## The maximum atomic spin moments of crystals of three elements

Calculations with N12 in VASP 6.6.1 give the maximum atomic spin moments of the 7 crystals of three elements listed below. Before these calculations, all structures were relaxed with a different method, PBEsol. The mean atomic mass in the table follows from the formula alone and needs no calculation.

| crystal | structure | mean atomic mass (u) | max. spin moment of an atom (μB) |
|---|---|---|---|
| MoSnO4 | I4_1md | 46.44 | 1.534 |
| Fe2PdPt | Pmmm | 103.30 | 2.770 |
| Mn3FeRu12 | Im-3m | 89.59 | 1.793 |
| GdNbO4 | I4_1/a | 52.36 | 6.752 |
| Ni3Ag4Mo | R3m | 87.94 | 0.441 |
| Mn2PdPt | Pmmm | 102.84 | 3.699 |
| Ni3Ag4Ir | R3m | 99.97 | 0.482 |

The largest maximum atomic spin moment belongs to GdNbO4 (6.752 μB), the smallest maximum atomic spin moment to Ni3Ag4Mo (0.441 μB). Sorting by maximum atomic spin moment leaves the mean atomic mass without a recognisable pattern.